Calculated values: work function, mean nearest-neighbour distance, surface energy and density of states near the Fermi level of films with (001) faces

For 9 films with (001) faces, the work function, mean nearest-neighbour distance, surface energy and density of states near the Fermi level were computed with PBEsol using GPAW, and the results are given in the table.

```
crystal       crystal structure    film  work function (eV)  mean nearest-neighbour distance (Å)  surface energy (J/m²)  DOS within 0.2 eV of the Fermi level (states/eV per atom)
Rh(001)                     fcc  15.2 Å                5.21                                2.652                   2.76                                                       1.45
IrW(001)                   Pmma   4.8 Å                5.22                                2.649                   2.81                                                       0.93
Ti2N(001)              I4_1/amd   6.6 Å                3.60                                2.037                   2.13                                                       0.70
TiNbN2(001)            I4_1/amd  10.7 Å                3.11                                2.089                   1.40                                                       0.43
TiTa2C3(001)             I4/mmm  13.2 Å                3.66                                2.130                   1.61                                                       0.32
Cr3Se4(001)                C2/m  16.8 Å                4.85                                2.455                   1.23                                                       0.44
YS(001)               rock salt  16.4 Å                2.45                                2.666                   0.70                                                       0.40
Ta(001)                     bcc   4.9 Å                3.83                                2.726                   2.75                                                       0.77
LaGa2(001)                 Imma   4.2 Å                2.98                                2.761                   1.23                                                       1.06
```

Among these crystals, IrW(001) shows the highest surface energy (2.81 J/m²), while YS(001) shows the lowest (0.70 J/m²). Across the table, the work function is usually larger where the surface energy is higher. Against this tendency, the work function of Ti2N(001) is smaller than that of Cr3Se4(001), 3.60 eV as opposed to 4.85 eV, even though Ti2N(001) has the higher surface energy of the two (2.13 J/m² as opposed to 1.23 J/m²).